## Crystals of space group C2/m that contain carbon: density, maximum zone-centre phonon frequency without LO shift and longitudinal speed of sound

Here we collect 10 crystals of space group C2/m that contain carbon. For each one the table gives the density, maximum zone-centre phonon frequency without LO shift and longitudinal speed of sound, calculated with PET-OMAD-S using UPET.

| crystal | density (g/cm³) | max. phonon at Γ, no LO shift (cm⁻¹) | longitudinal speed of sound (km/s) |
|---|---|---|---|
| Ta2NbC3 | 12.4 | 690.81 | 6.34 |
| Zr3CN2 | 7.2 | 588.52 | 7.69 |
| Zr2Hf5C7 | 11.1 | 656.57 | 6.21 |
| Hf6C5 | 12.7 | 661.88 | 5.52 |
| HfTi2MoC4 | 8.3 | 708.18 | 7.44 |
| Ta2Nb3WC6 | 11.4 | 683.34 | 6.45 |
| Ta3NbC4 | 12.9 | 694.55 | 6.23 |
| ZrHf4C5 | 11.6 | 643.42 | 6.07 |
| TiMo3C4 | 7.9 | 718.85 | 8.02 |
| Ti6C5 | 4.8 | 726.16 | 9.00 |

Ti6C5 comes out on top in longitudinal speed of sound, at 9.00 km/s, while Hf6C5 sits at the bottom with 5.52 km/s. On the whole, a higher density goes with a lower longitudinal speed of sound in this table. Expect some exceptions.

Compare Ta2NbC3 with Zr2Hf5C7: Ta2NbC3 has a higher density (12.4 g/cm³ versus 11.1 g/cm³), and still its longitudinal speed of sound of 6.34 km/s is higher than the 6.21 km/s of Zr2Hf5C7. The 3 crystals that contain titanium have a mean longitudinal speed of sound of 8.15 km/s. For the others the mean is 6.36 km/s.